A comparison of minimum direct gap, formation energy and lattice parameter a in crystals of space group P-3m1 that contain tellurium

Listed below are the minimum direct gap, formation energy and lattice parameter a of 6 crystals of space group P-3m1 that contain tellurium, as obtained from calculations at the WC level with SIESTA. These calculations do not indicate whether each crystal can be produced. Some of the crystals considered exist only on paper.

| crystal | minimum direct gap (eV) | formation energy (eV/atom) | a (Å) |
|---|---|---|---|
| Ge3Te2S | 0.212 | -0.1688 | 4.09 |
| Pb3Te2S | 0.618 | -0.4658 | 4.45 |
| NaLiCu2Te2 | 0.987 | -0.4664 | 4.34 |
| KLiCu2Te2 | 1.015 | -0.5321 | 4.39 |
| RbLiCu2Te2 | 0.891 | -0.5362 | 4.40 |
| Sr2CaTe3 | 2.640 | -1.8032 | 4.60 |

Of all entries, Sr2CaTe3 has the largest lattice parameter a and Ge3Te2S the smallest lattice parameter a, at 4.60 Å and 4.09 Å respectively. An inverse relation between lattice parameter a and formation energy is apparent. Crystals whose lattice parameter a is larger generally have a lower formation energy, though not in every case. An exception is Pb3Te2S. Its lattice parameter a (4.45 Å) is larger than that of KLiCu2Te2 (4.39 Å), yet its formation energy, -0.4658 eV/atom, is higher than the -0.5321 eV/atom of KLiCu2Te2. Moving down the group for the element that varies gives NaLiCu2Te2 4.34 Å, KLiCu2Te2 4.39 Å, RbLiCu2Te2 4.40 Å, with an increase in lattice parameter a at every step.